The table lists transverse speed of sound, Poisson's ratio, bulk modulus and volume per atom for 19 crystals of space group P2/m that contain silver. All values were calculated with PET-OMat-S in UPET 0.3.1.

```
crystal      transverse speed of sound (km/s)  Poisson's ratio  bulk modulus (GPa)  volume per atom (Å³)
Cu2AgIr                                   2.1           0.3557               165.9                  14.1
Ti2NbCo4Ag                                2.5           0.3640               166.6                  13.6
Ag2Au2Pt                                  1.4           0.3872               132.6                  17.2
Al3Ni2Ag                                  2.9           0.3238               127.6                  13.7
InAgAu2Sn4                                0.9           0.4345                48.7                  25.8
AgW3                                      2.0           0.3661               228.4                  16.4
AlCo2Ag3                                  1.9           0.3612               107.3                  14.9
In6CoCu2Ag3                               1.6           0.3641                69.4                  21.0
Co2CuAg3                                  1.7           0.3816               111.1                  14.7
Al3Co2Ag                                  3.1           0.3048               131.9                  13.5
Cu2AgRh                                   2.2           0.3516               145.6                  14.0
Co2CuAg                                   2.4           0.3314               146.0                  12.9
NiCu2Ag                                   2.3           0.3444               141.6                  13.0
TiTaAg2                                   1.8           0.3740               124.2                  17.5
AlCu2Ag                                   2.0           0.3730               116.3                  14.1
Co2AgPd                                   2.4           0.3268               147.1                  13.9
LiV2AgO4                                  2.3           0.4046               121.0                  12.5
CoCu2Ag                                   2.3           0.3388               130.8                  13.2
TiNb5Co8Ag2                               2.4           0.3648               174.4                  14.1
```

Where the transverse speed of sound is higher, the Poisson's ratio is mostly lower. An exception is LiV2AgO4. It has a higher transverse speed of sound than In6CoCu2Ag3 (2.3 km/s and 1.6 km/s), yet a higher Poisson's ratio (0.4046 and 0.3641). Ti2NbCo4Ag and CoCu2Ag likewise do not follow the tendency. With 2.5 km/s, the transverse speed of sound of Ti2NbCo4Ag is higher than the 2.3 km/s of CoCu2Ag. Its Poisson's ratio of 0.3640 is nonetheless higher than 0.3388.